### Data for point defects in crystals that contain copper: maximum shift of a host atom, defect formation energy and maximum gap near the Fermi level

Below are 16 point defects in crystals that contain copper with their maximum shift of a host atom, defect formation energy and maximum gap near the Fermi level. All values are calculated, with PBEsol in VASP 6.6.1.

```
crystal	crystal structure	defect	max. shift of a host atom (Å)	defect formation energy (eV)	max. gap near the Fermi level (eV)
CuAgS	Cmcm	Cu vacancy, cell of 23 atoms	0.3	0.28	0.47
Cu7AgO4	P2/m	Cu vacancy (site 3 of 4), cell of 23 atoms	0.1	0.52	0.51
CdCu2SiSe4	I-4	Cd vacancy, cell of 31 atoms	0.2	1.51	0.63
ZnCu2GeS4	I-42m	S vacancy, cell of 31 atoms	0.7	2.15	0.51
CuI	zinc blende	I interstitial, cell of 33 atoms	0.8	2.27	1.09
CuP2	P2_1/c	P vacancy (5-fold site), cell of 23 atoms	1.1	2.33	0.34
NaCuSe	P4/nmm	Se vacancy, cell of 23 atoms	1.2	2.65	0.83
AlGaCu2Se4	I-4	Se vacancy, cell of 31 atoms	0.7	2.81	0.75
BaCu2Se2	I4/mmm	Cu-on-Se antisite, cell of 25 atoms	0.4	3.14	0.86
GaCuI4	I-4	Ga vacancy, cell of 29 atoms	0.6	3.18	1.28
Na3Cu5O4	Cm	O vacancy (next to 2 Cu), cell of 23 atoms	0.2	3.85	0.78
TiCoCuO4	Imma	Co-on-Ti antisite, cell of 28 atoms	0.1	5.30	0.39
CuScO2	R-3m	O vacancy, cell of 27 atoms	0.3	5.37	1.55
AlGaCu2O4	P-3m1	O vacancy (next to 3 Al and 1 Cu), cell of 31 atoms	0.4	5.73	1.28
AlCuO2	P6_3/mmc	O vacancy, cell of 31 atoms	0.4	5.81	1.79
ScAlCu2O4	P2/m	Cu-on-Al antisite, cell of 32 atoms	0.2	6.22	1.71
```

The maximum gap near the Fermi level ranges from 0.34 eV for the P vacancy in CuP2 to 1.79 eV for the O vacancy in AlCuO2. The maximum gap near the Fermi level tends to grow with the defect formation energy, with some exceptions.

The tendency does not hold for the Co-on-Ti antisite in TiCoCuO4 and the I interstitial in CuI. The defect formation energy of the Co-on-Ti antisite in TiCoCuO4 is higher (5.30 eV against 2.27 eV), but its maximum gap near the Fermi level (0.39 eV) is smaller than that of the I interstitial in CuI (1.09 eV). The tendency likewise fails for the P vacancy in CuP2 and the Cu vacancy in Cu7AgO4. With 2.33 eV, the P vacancy in CuP2 has the higher defect formation energy of the two (the Cu vacancy in Cu7AgO4: 0.52 eV), and still its maximum gap near the Fermi level of 0.34 eV is smaller than the 0.51 eV of the Cu vacancy in Cu7AgO4. A mean maximum gap near the Fermi level of 1.38 eV is found for the 4 crystals that contain aluminium, against 0.77 eV for the remaining ones. A similar defect formation energy does not mean a similar maximum gap near the Fermi level here: the Co-on-Ti antisite in TiCoCuO4 (5.30 eV) and the O vacancy in CuScO2 (5.37 eV) have a maximum gap near the Fermi level of 0.39 eV and 1.55 eV.

I consider only neutral defects, with energies given for atoms exchanged with the pure elements.